This data set holds 11 yttrium interstitials with their defect formation energy and maximum shift of a host atom, all calculated with MACE-MPA-0 using MACE 0.3.16.

| crystal | crystal structure | defect | defect formation energy (eV) | max. shift of a host atom (Å) |
|---|---|---|---|---|
| Y2ScInN4 | I4/mmm | Y interstitial, cell of 33 atoms | 6.430 | 1.00 |
| Y2ZnPt | P4/mmm | Y interstitial, cell of 33 atoms | 3.459 | 3.45 |
| YScTa2O8 | P2 | Y interstitial, cell of 25 atoms | 2.900 | 0.73 |
| YScN2 | C2/m | Y interstitial, cell of 33 atoms | 5.496 | 2.04 |
| Y2Si2O7 | C2/m | Y interstitial, cell of 34 atoms | 3.395 | 0.77 |
| YBi | rock salt | Y interstitial, cell of 33 atoms | 2.896 | 0.39 |
| YNbO4 | P2_1 | Y interstitial, cell of 25 atoms | 1.225 | 0.48 |
| YScSiO5 | C2 | Y interstitial, cell of 33 atoms | 2.913 | 1.42 |
| LaYO3 | P2/m | Y interstitial, cell of 31 atoms | 3.551 | 0.44 |
| YTiGe | P4/nmm | Y interstitial, cell of 25 atoms | 4.084 | 0.36 |
| Y2O3 | P-3m1 | Y interstitial, cell of 31 atoms | 4.494 | 0.30 |

In this set, the defect formation energy did not follow the maximum shift of a host atom in any clear way. The defects were neutral, and their energies are for atoms exchanged with the pure elements.